Mean nearest-neighbour distance, surface energy and minimum direct gap of films with (11-20) faces

For 9 films with (11-20) faces, the following table gives the mean nearest-neighbour distance, surface energy and minimum direct gap as calculated with r2SCAN in VASP 6.6.1.

```
crystal         crystal structure    film  mean nearest-neighbour distance (Å)  surface energy (J/m²)  minimum direct gap (eV)
K4HgP2(11-20)                R-3m  14.0 Å                                 2.86                   0.33                      0.8
NaTaN2(11-20)                R-3m   6.2 Å                                 2.07                   1.51                      1.9
ZnPbS2(11-20)                 R3m   3.9 Å                                 2.36                   0.29                      2.3
AlP(11-20)               wurtzite   9.7 Å                                 2.33                   0.96                      2.3
AlGaAsP(11-20)               P3m1   3.9 Å                                 2.33                   0.66                      2.4
ScAlN2(11-20)                 R3m   6.6 Å                                 1.89                   1.59                      2.4
GaBN2(11-20)                 P3m1   8.6 Å                                 1.60                   0.58                      2.4
MgSe(11-20)              wurtzite   4.2 Å                                 2.49                   0.45                      3.9
YAlO3(11-20)                 R-3c  10.6 Å                                 1.93                   1.53                      4.7
```

A larger mean nearest-neighbour distance mostly goes with a lower surface energy in this table, although the trend is not strict. NaTaN2(11-20) goes against this: its mean nearest-neighbour distance is larger than that of GaBN2(11-20) (2.07 Å against 1.60 Å), yet its surface energy is higher (1.51 J/m² against 0.58 J/m²).

Compare ZnPbS2(11-20) with AlP(11-20): the mean nearest-neighbour distance is almost equal, 2.36 Å against 2.33 Å, while the surface energy is 0.29 J/m² against 0.96 J/m². The 4 crystals that contain aluminium have a mean surface energy of 1.19 J/m². The others average 0.63 J/m².